The Fermi velocity, density and volume per atom below are computed values. We got them with WC in GPAW, for 16 crystals with the fcc structure.

```
crystal  mean Fermi velocity (×10⁵ m/s)  density (g/cm³)  volume per atom (Å³)
Li                                 8.00             0.56                  20.6
Ca                                 3.71             1.64                  40.7
Sc                                 2.68             3.17                  23.6
Zr                                 5.05             6.80                  22.3
Nb                                 5.21             8.50                  18.1
Cu                                10.96             9.17                  11.5
Co                                 3.74             9.28                  10.5
Ni                                 2.88             9.31                  10.5
Ag                                14.17            10.69                  16.8
Pd                                 2.91            12.01                  14.7
Rh                                 6.04            12.45                  13.7
Ru                                 6.97            12.48                  13.4
Hf                                 4.69            13.63                  21.7
Ta                                 5.66            16.39                  18.3
W                                  4.83            19.01                  16.1
Pt                                 4.21            21.31                  15.2
```

What about the volume per atom and the Fermi velocity? In this table I don't see a clear link between them. Which crystal has the highest Fermi velocity? That's Ag, at 14.17 ×10⁵ m/s. The lowest belongs to Sc, at 2.68 ×10⁵ m/s.